Calculations with SCAN in GPAW 26.7.0 gave the band gap and mean nearest-neighbour distance of the 8 crystals of space group R3 listed here. The mean atomic mass required no calculation. It was determined from the formula of each crystal.

| crystal | band gap (eV) | mean atomic mass (u) | mean nearest-neighbour distance (Å) |
|---|---|---|---|
| Ru4SiPb3 | 0.000 | 132 | 2.499 |
| Ru4SiGe3 | 0.237 | 81 | 2.415 |
| MgCdSn2O6 | 2.464 | 47 | 2.058 |
| ZnCdSn2O6 | 1.965 | 51 | 2.053 |
| CsKPbH6O6 | 2.746 | 32 | 1.308 |
| CsKHfH6O6 | 5.489 | 30 | 1.298 |
| CsKSnH6O6 | 4.340 | 26 | 1.294 |
| CsKGeH6O6 | 4.573 | 23 | 1.274 |

As a tendency, the mean atomic mass was higher for crystals with a larger mean nearest-neighbour distance. MgCdSn2O6 was an exception when compared with ZnCdSn2O6. Its mean nearest-neighbour distance was larger, 2.058 Å against 2.053 Å, and yet its mean atomic mass was lower, 47 u against 51 u. The largest mean nearest-neighbour distance was found for Ru4SiPb3, at 2.499 Å. The smallest mean nearest-neighbour distance belonged to CsKGeH6O6, at 1.274 Å.